Calculated mean nearest-neighbour distance and work function for films that contain arsenic

Here we look at 10 films that contain arsenic. Their mean nearest-neighbour distance and work function were calculated with PBEsol in GPAW 26.7.0 and are given in the table.

| crystal | crystal structure | film | mean nearest-neighbour distance (Å) | work function (eV) |
|---|---|---|---|---|
| GaAs(0001) | R-3m | 20.0 Å | 2.474 | 4.296 |
| Al5As3P2(11-20) | – | 9 Å, P at the surface | 2.480 | 5.215 |
| TaNbAsP(010) | Cm | 8.4 Å | 2.485 | 4.581 |
| KCo2SbAs(100) | I4mm | 7.6 Å | 2.509 | 3.567 |
| Nb2AsP(100) | Pmm2 | 11.8 Å | 2.513 | 4.639 |
| HfMoAs4(010) | Cm | 5.0 Å | 2.536 | 4.255 |
| NbAs(110) | I4_1md | 6.1 Å | 2.543 | 3.895 |
| BaRu2As2(101) | I4/mmm | 7.8 Å | 2.591 | 4.220 |
| HfVAs(001) | – | 7 Å, As at the surface | 2.631 | 2.903 |
| K2Sn2BiAs(10-10) | – | 7 Å, Bi at the surface | 2.935 | 3.198 |

On the whole, the work function goes down as the mean nearest-neighbour distance goes up: where the mean nearest-neighbour distance is larger, the work function tends to be smaller. The tendency does not hold everywhere. Compare Nb2AsP(100) and GaAs(0001): the mean nearest-neighbour distance is 2.513 Å for Nb2AsP(100) and 2.474 Å for GaAs(0001), while the work function is 4.639 eV for Nb2AsP(100) and 4.296 eV for GaAs(0001), so the work function of Nb2AsP(100) is larger. Among the crystals that contain phosphorus, 3 in all, the mean work function is 4.812 eV, while the remaining crystals average 3.762 eV. Al5As3P2(11-20) has the largest work function here, 5.215 eV, while HfVAs(001) has the smallest work function, 2.903 eV. A similar mean nearest-neighbour distance does not mean a similar work function: KCo2SbAs(100) has 2.509 Å and Nb2AsP(100) has 2.513 Å, but their work functions are 3.567 eV and 4.639 eV.